The table lists change in volume per atom, substitution energy and distance to the site's neighbours for 9 chlorine-doped crystals, calculated with MACE-MPA-0+D3(BJ) in MACE.

| crystal | crystal structure | defect | change in volume (%) | substitution energy (eV) | mean distance to neighbours (Å) |
|---|---|---|---|---|---|
| HgO | P3_221 | Cl-doped, −0.75% biaxial strain in the (0001) plane, cell of 24 atoms | 3.32 | 0.629 | 2.4687 |
| SnO2 | P4_2/mnm | Cl-doped, cell of 48 atoms | 2.59 | 3.030 | 2.4311 |
| WMoSe2S2 | P3m1 | Cl-doped, cell of 24 atoms | 0.85 | 0.134 | 2.5253 |
| MoSeS | P-6m2 | Cl-doped, cell of 36 atoms | 0.47 | 0.144 | 2.5185 |
| W2Mo2SeS7 | P3m1 | Cl-doped, cell of 48 atoms | 0.40 | 0.112 | 2.5163 |
| Sb2TeSe | P3m1 | Cl-doped, cell of 36 atoms | −0.21 | −0.727 | 2.9637 |
| SbSBr | Pnma | Cl-doped, cell of 24 atoms | −0.63 | −0.166 | 2.7872 |
| KBr | CsCl type | Cl-doped, cell of 32 atoms | −0.91 | −0.277 | 3.3581 |
| GaInTe2 | P-6m2 | Cl-doped, cell of 32 atoms | −1.10 | −0.587 | 2.5712 |

In most cases, the distance to the site's neighbours decreases as the substitution energy increases. One exception is Cl-doped WMoSe2S2 compared with Cl-doped W2Mo2SeS7: its substitution energy is higher (0.134 eV against 0.112 eV), but its distance to the site's neighbours is larger (2.5253 Å against 2.5163 Å). All defects are neutral. Their energies refer to exchange of atoms with the pure elements.